# Crystals that contain rubidium: mean nearest-neighbour distance and minimum direct gap

This table lists the mean nearest-neighbour distance and minimum direct gap of 12 crystals that contain rubidium. We calculate all values with optB88-vdW in CP2K.

```
crystal        structure  mean nearest-neighbour distance (Å)  minimum direct gap (eV)
Rb2PtC2            P-3m1                                2.172                     1.09
Rb2Sn2O3            R-3m                                2.386                     1.18
RbAg2PS4           I-42m                                2.368                     1.76
Rb2O        antifluorite                                2.936                     2.21
Rb2PtH4           I4/mmm                                2.039                     2.56
RbLaS2              R-3m                                3.036                     2.67
RbLuO2              R-3m                                2.427                     3.48
CsRbIBr           P4/mmm                                3.638                     3.74
RbYO2               R-3m                                2.468                     3.74
CsRbICl             P4mm                                3.475                     4.06
RbBr           rock salt                                3.444                     4.16
CsRbNaYCl6         F-43m                                2.858                     5.09
```

- At 5.09 eV, the minimum direct gap of CsRbNaYCl6 is the largest in the table. Rb2PtC2 sits at the other end with 1.09 eV.
- As a rule, though not without exceptions, the minimum direct gap is larger where the mean nearest-neighbour distance is larger.
- The tendency does not hold for CsRbIBr and CsRbNaYCl6. Although CsRbIBr has a larger mean nearest-neighbour distance (3.638 Å, against 2.858 Å for CsRbNaYCl6), its minimum direct gap of 3.74 eV is smaller than the 5.09 eV of CsRbNaYCl6.